Below are 10 crystals that contain arsenic. The minimum optical phonon frequency and Poisson's ratio in the table come from PET-OMat-S calculations run in UPET.

| crystal | min. optical phonon at Γ (cm⁻¹) | Poisson's ratio |
|---|---|---|
| B5Sb3As2 (R3m) | 69 | 0.173 |
| Hg3As2 (Pn-3m) | -35 | 0.476 |
| MgSnAsP (I2_12_12_1) | 74 | 0.278 |
| Zr4Co4Sb3As (P-43m) | 98 | 0.248 |
| Al2GaAs3 (P-3m1) | 40 | 0.322 |
| Al3InSbAs2P (Amm2) | 32 | 0.320 |
| Al2In2SbAs3 (Pm) | 51 | 0.267 |
| Cr2AsP (P-6m2) | 191 | 0.150 |
| Ca2Hg2SbAs (P4mm) | 25 | 0.313 |
| FeAsO4 (Cmcm) | 127 | 0.245 |

The minimum optical phonon frequency ranges from -35 cm⁻¹ for Hg3As2 up to 191 cm⁻¹ for Cr2AsP. The Poisson's ratio and the minimum optical phonon frequency tend to move in opposite directions in this table. Compare Zr4Co4Sb3As with B5Sb3As2: at 0.248 against 0.173, the Poisson's ratio of Zr4Co4Sb3As is higher, while its minimum optical phonon frequency of 98 cm⁻¹ is higher than the 69 cm⁻¹ of B5Sb3As2. The table lists imaginary phonon frequencies as negative numbers. If one appears, the structure in this form is not stable.